Collected below are the mean nearest-neighbour distance, band gap and density of 11 crystals that contain magnesium, obtained from PBEsol calculations carried out with VASP 6.6.1.

| crystal | structure | mean nearest-neighbour distance (Å) | band gap (eV) | density (g/cm³) |
|---|---|---|---|---|
| Mg2Ag2BiSb | P-4m2 | 2.8236 | 0.000 | 7.035 |
| RbNdMgHg | F-43m | 3.4883 | 0.000 | 5.776 |
| Mg3Zn3Se5O | R32 | 2.3412 | 0.000 | 4.405 |
| Mg3Cu5SeS7 | P3m1 | 2.2825 | 0.000 | 3.754 |
| MgCdTe2 | P4/mmm | 2.9802 | 0.000 | 6.124 |
| MgGeH6 | R-3 | 1.7107 | 0.264 | 2.458 |
| Mg2Cd3Te5 | Imm2 | 2.7935 | 1.277 | 5.019 |
| MgVSbO6 | Cm | 1.8454 | 1.839 | 4.633 |
| MgInSiN3 | Cc | 1.8591 | 2.040 | 4.797 |
| MgSc2O4 | I4/mmm | 1.8826 | 2.462 | 3.935 |
| SrLi2MgAsPO8 | P3 | 1.7757 | 4.346 | 3.828 |

No crystal in the table exceeds Mg2Ag2BiSb in density (7.035 g/cm³), and none falls below MgGeH6 (2.458 g/cm³). Where the density is higher, the mean nearest-neighbour distance is usually larger too. A comparison of MgVSbO6 with Mg3Cu5SeS7 runs the other way. With 4.633 g/cm³ against 3.754 g/cm³, the density of MgVSbO6 is higher, while its mean nearest-neighbour distance, 1.8454 Å against 2.2825 Å, is smaller.

Calculations with PBEsol tend to give band gaps smaller than the measured ones. These results do not settle whether every crystal in the list can be made, and some of them have been described only on paper.